The table below lists maximum atomic spin moment and maximum gap near the Fermi level for 9 lead-doped crystals that contain oxygen. All values were calculated with PBEsol in Quantum ESPRESSO 7.5.

| crystal | crystal structure | defect | max. spin moment of an atom (μB) | max. gap near the Fermi level (eV) |
|---|---|---|---|---|
| ScAlBi2O6 | R-3 | Pb-doped, cell of 40 atoms | 0.14 | 2.139 |
| Li3PO4 | P-43n | Pb-doped, cell of 32 atoms | 0.16 | 3.209 |
| K3BiO3 | P2_13 | Pb-doped, cell of 28 atoms | 0.21 | 2.519 |
| AlInO3 | R32 | Pb-doped, cell of 40 atoms | 0.13 | 1.222 |
| YCuO2 | R-3m | Pb-doped, cell of 28 atoms | 0.06 | 1.606 |
| ScAl2InO6 | R3 | Pb-doped, cell of 40 atoms | 0.13 | 1.905 |
| SrLaAlO4 | I4mm | Pb-doped, cell of 35 atoms | 0.17 | 2.215 |
| LaAlO3 | I4/mcm | Pb-doped, cell of 40 atoms | 0.16 | 2.454 |
| Sc3InO6 | R3 | Pb-doped, cell of 40 atoms | 0.14 | 1.970 |

Crystals with a larger maximum gap near the Fermi level tend to have a larger maximum atomic spin moment as well. An exception appears for Pb-doped Li3PO4 and Pb-doped SrLaAlO4, where Pb-doped Li3PO4 has the larger maximum gap near the Fermi level (3.209 eV against 2.215 eV) but a smaller maximum atomic spin moment (0.16 μB against 0.17 μB). The maximum gap near the Fermi level ranges from 1.222 eV for Pb-doped AlInO3 to 3.209 eV for Pb-doped Li3PO4.